We calculated the lattice parameter c, mean nearest-neighbour distance and c-axis Drude plasma energy of 9 crystals of the CdI2 type. The calculations used r2SCAN and were run in the unnamed code. The formula alone gives the mean atomic mass. No calculation was needed for it.

\begin{tabular}{lrrrr}
\hline
crystal & c (Å) & mean nearest-neighbour distance (Å) & c-axis Drude plasma energy (eV) & mean atomic mass (u) \\
\hline
Sc2C & 5.66 & 2.2788 & 1.7 & 34 \\
CoTe2 & 5.66 & 2.5423 & 3.2 & 105 \\
NiTe2 & 5.41 & 2.5818 & 4.5 & 105 \\
Zr2N & 5.26 & 2.2807 & 4.0 & 65 \\
Hf2N & 5.16 & 2.2584 & 4.4 & 124 \\
Li2F & 5.06 & 2.0147 & 1.2 & 11 \\
Ag2H & 5.01 & 2.1582 & 7.2 & 72 \\
Ti2C & 4.92 & 2.1127 & 2.7 & 36 \\
Ti2N & 4.78 & 2.0894 & 4.3 & 37 \\
\hline
\end{tabular}

The highest c-axis Drude plasma energy belongs to Ag2H, at 7.2 eV. The lowest belongs to Li2F, at 1.2 eV. Crystals with a higher c-axis Drude plasma energy mostly have a higher mean atomic mass as well. An exception to the trend: Ag2H has a higher c-axis Drude plasma energy than Hf2N (7.2 eV against 4.4 eV), but a lower mean atomic mass (72 u against 124 u). Down the group, the c-axis Drude plasma energy changes direction along the way: Ti2N 4.3 eV, Zr2N 4.0 eV, Hf2N 4.4 eV.